Table of crystals of space group Pmmm that contain copper with their lattice parameter b and lattice parameter a

For 7 crystals of space group Pmmm that contain copper, the table gives the lattice parameter b and lattice parameter a that PBE calculations in CP2K yield.

```
crystal,b (Å),a (Å)
TaCuAgPt,4.70,2.846
Al4NiCu2Pt,5.88,3.072
Zn4CoCu2Au,5.48,3.583
AlCuPbAs2,5.19,3.619
AlCuAgPt,3.91,3.633
MgAlCuAs2,4.39,3.694
TaGaNi3Cu3,3.91,3.726
```

As a rule, the lattice parameter b is smaller where the lattice parameter a is larger. Zn4CoCu2Au runs against this tendency: its lattice parameter a is larger than that of TaCuAgPt (3.583 Å against 2.846 Å), yet its lattice parameter b is larger (5.48 Å against 4.70 Å). Splitting the table, we find a mean lattice parameter a of 3.184 Å for the 3 crystals that contain platinum and of 3.655 Å for all others. Of all entries, TaGaNi3Cu3 has the largest lattice parameter a, at 3.726 Å, and TaCuAgPt the smallest lattice parameter a, at 2.846 Å. With 3.619 Å and 3.633 Å, AlCuPbAs2 and AlCuAgPt almost match in lattice parameter a, yet they reach a lattice parameter b of 5.19 Å and 3.91 Å.

Calculations of this kind do not show whether all of these crystals can be made, and some of them exist only on paper.